**Crystals of three elements and their calculated shear modulus and mean nearest-neighbour distance**

What you see in the table are the shear modulus and mean nearest-neighbour distance of 11 crystals of three elements, calculated with PET-MAD-S 1.6 using UPET. The mean atomic mass is not a calculated result. It follows directly from the formula.

| crystal | structure | shear modulus (GPa) | mean atomic mass (u) | mean nearest-neighbour distance (Å) |
|---|---|---|---|---|
| La2I3Br3 | P-6 | 14.10 | 112 | 3.210 |
| LuAgS2 | R-3m | 15.78 | 87 | 2.718 |
| GaAlSb2 | P-4m2 | 26.90 | 85 | 2.668 |
| VMoGe4 | Cmme | 132.51 | 73 | 2.651 |
| In2PN | Pmc2_1 | 39.62 | 69 | 2.274 |
| NaAgAs | P6_3/mmc | 22.27 | 69 | 2.803 |
| TaNb3C4 | Cmmm | 120.61 | 63 | 2.234 |
| HfWO5 | Pmma | 87.81 | 63 | 1.915 |
| Al6As5P | Cm | 41.09 | 47 | 2.432 |
| Al6Cu2Ru | Cmcm | 37.06 | 43 | 2.507 |
| HfSi4C5 | Cm | 118.10 | 35 | 1.903 |

In general, a higher shear modulus comes with a smaller mean nearest-neighbour distance in this table, with some exceptions. VMoGe4 and In2PN go against the trend. VMoGe4 has the higher shear modulus of the two (132.51 GPa versus 39.62 GPa), but its mean nearest-neighbour distance of 2.651 Å is larger than the 2.274 Å we get for In2PN. The shear modulus spans from 14.10 GPa for La2I3Br3 up to 132.51 GPa for VMoGe4.